Band gaps of crystals with the wurtzite structure

Using SIESTA 5.4.2 with LDA, the band gaps were calculated for 11 crystals with the wurtzite structure, and the results are collected in the table below. A separate method, PBEsol, was used to relax the crystal structures before these calculations were made. Unlike the other columns, the mean atomic mass was not calculated in the runs but simply worked out from the formula.

```
crystal,band gap (eV),mean atomic mass (u)
BN,5.09,12
SiGe,0.41,50
BP,0.94,21
AlP,1.81,29
VSe,0.00,65
InAs,0.00,95
GeC,2.32,42
AlN,4.40,20
GaN,2.05,42
WN,0.00,99
AlSb,0.99,74
```

As a rough trend, the band gap is smaller for crystals whose mean atomic mass is higher. GeC departs from this tendency: its mean atomic mass is higher than that of BP (42 u against 21 u), yet its band gap is larger (2.32 eV against 0.94 eV). Another case that does not fit is the comparison of AlSb with SiGe. Here AlSb reaches a higher mean atomic mass of 74 u, compared with 50 u for SiGe, and yet its band gap of 0.99 eV is larger than the 0.41 eV of SiGe. The series BN 5.09 eV, AlN 4.40 eV, GaN 2.05 eV changes only one element, which moves down a group of the periodic table. The band gap decreases at each step. The band gaps from LDA are usually below the measured band gaps.